The following table gives calculated volume per atom, bulk modulus, transverse speed of sound and Poisson's ratio for 9 crystals with the zinc-blende structure. The calculations used Stillinger-Weber and were carried out in LAMMPS 22 Jul 2025.

```
crystal	volume per atom (Å³)	bulk modulus (GPa)	transverse speed of sound (km/s)	Poisson's ratio
ZnS	19.7	78.9	2.3	0.3734
HgTe	33.7	42.3	1.3	0.3469
HgS	25.1	68.6	1.8	0.3421
HgSe	28.1	51.6	1.5	0.3375
ZnTe	28.4	51.1	1.9	0.3270
ZnSe	22.8	62.5	2.3	0.3118
GaN	11.5	205.8	4.2	0.2809
CdSe	27.7	53.5	2.3	0.2556
CdS	24.8	61.0	2.9	0.2221
```

The highest transverse speed of sound in the table belongs to GaN, and the lowest transverse speed of sound belongs to HgTe. Sorting by volume per atom and by transverse speed of sound gives broadly opposite orders, since crystals with a larger volume per atom tend to have a lower transverse speed of sound.

A counterexample: CdS (volume per atom 24.8 Å³, transverse speed of sound 2.9 km/s) and ZnS (volume per atom 19.7 Å³, transverse speed of sound 2.3 km/s). The volume per atom of CdS is larger, yet its transverse speed of sound is higher. The mean transverse speed of sound is 1.5 km/s among the 3 crystals that contain mercury and 2.6 km/s among those that do not.